Calculated band gap, volume per atom and density of crystals of four elements

So far I have finished 12 crystals of four elements. The table shows their band gap, volume per atom and density, all calculated with r2SCAN+D3(BJ) in the unnamed plane-wave code.

```
crystal     structure  band gap (eV)  volume per atom (Å³)  density (g/cm³)
ScGaTeSe2         R3m          0.000                  24.4             5.45
Zn5Te2Se2S        R3m          0.913                  23.9             5.36
ZrHfSn2S8          Pm          1.304                  22.9             4.61
Mo3TeSeS4          Cm          0.930                  19.7             5.84
Ta2WMoS8           Cm          0.000                  18.7             6.65
AlInSO2            P1          1.879                  16.2             4.23
Ca2TaSbO6        I4/m          1.758                  13.5             5.90
Y3Sc4InN8        Pmmm          0.636                  12.7             5.50
BaSrTi2O6        P4mm          2.263                  12.3             5.63
LaCuMo2O6      P4/mmm          0.000                  12.1             6.73
InGaZnO4          R3m          1.797                  11.6             6.45
TiNbCN         P4/mmm          0.000                  10.3             6.71
```

Of the crystals in the table, ScGaTeSe2 has the largest volume per atom (24.4 Å³) and TiNbCN the smallest volume per atom (10.3 Å³). On the whole, a lower density is mostly found in the crystals whose volume per atom is larger. I note an exception in Ta2WMoS8 compared with BaSrTi2O6: its volume per atom is larger (18.7 Å³ versus 12.3 Å³), while its density is higher (6.65 g/cm³ versus 5.63 g/cm³). Despite the larger volume per atom of Ta2WMoS8, its density exceeds that of BaSrTi2O6. I attribute this to the heavier atoms of Ta2WMoS8, with a mean atomic mass of 74.8 u compared with 41.7 u, since density is mean atomic mass over volume per atom. ScGaTeSe2 and AlInSO2 break the tendency as well. In my results ScGaTeSe2 has the larger volume per atom, 24.4 Å³ against 16.2 Å³ for AlInSO2, while its density of 5.45 g/cm³ is higher than the 4.23 g/cm³ I obtained for AlInSO2. The mean atomic mass explains why ScGaTeSe2 is denser than AlInSO2 even with a larger volume per atom. For ScGaTeSe2 it is 80.0 u, for AlInSO2 only 41.2 u. Density is this mass divided by the volume per atom, so the heavier atoms of ScGaTeSe2 decide the comparison.